### Band gap, ionisation energy and electron affinity for films that contain oxygen

The table lists the band gap, ionisation energy and electron affinity of 14 films that contain oxygen, calculated with PBEsol in CP2K. Before these calculations, the structures had been relaxed with HSE06.

| crystal | crystal structure | film | band gap (eV) | ionisation energy (eV) | electron affinity (eV) |
|---|---|---|---|---|---|
| Sr3SiO(100) | Pnma | 3.5 Å | 0.148 | 2.48 | 2.33 |
| Ba2Cu2O3(100) | C2/m | 19.4 Å | 1.674 | 3.39 | 1.72 |
| SrZnO2(010) | Pnma | 8.3 Å | 1.543 | 4.26 | 2.72 |
| Ba3MoO6(010) | C2/m | 6.0 Å | 2.635 | 4.39 | 1.76 |
| Ba2Sn3O8(110) | C2/m | 11.4 Å | 1.917 | 4.91 | 2.99 |
| LaNbO4(110) | C2/c | 9.8 Å | 3.990 | 5.24 | 1.25 |
| MgGeO3(10-11) | R-3 | 4.1 Å | 2.851 | 5.29 | 2.44 |
| LaTaO4(110) | Cmc2_1 | 7.6 Å | 3.773 | 5.70 | 1.92 |
| Sc6TeO12(10-11) | R-3 | 11.8 Å | 2.967 | 6.21 | 3.24 |
| TeO2(100) | P2_12_12_1 | 8.6 Å | 2.528 | 6.51 | 3.98 |
| NbGaO4(001) | P2/c | 12.4 Å | 2.653 | 6.91 | 4.25 |
| Ca2Ge3O8(110) | C2/m | 5.1 Å | 3.119 | 7.03 | 3.91 |
| HfO2(010) | Pnma | 9.9 Å | 3.846 | 7.40 | 3.56 |
| Mg2V2O7(110) | C2/m | 5.0 Å | 2.861 | 7.61 | 4.75 |

Crystals with a higher ionisation energy mostly have a larger band gap as well. An exception: the ionisation energy of NbGaO4(001) is higher than that of LaNbO4(110) (6.91 eV against 5.24 eV), but its band gap is smaller (2.653 eV against 3.990 eV). Of all entries, LaNbO4(110) has the largest band gap and Sr3SiO(100) the smallest: 3.990 eV and 0.148 eV.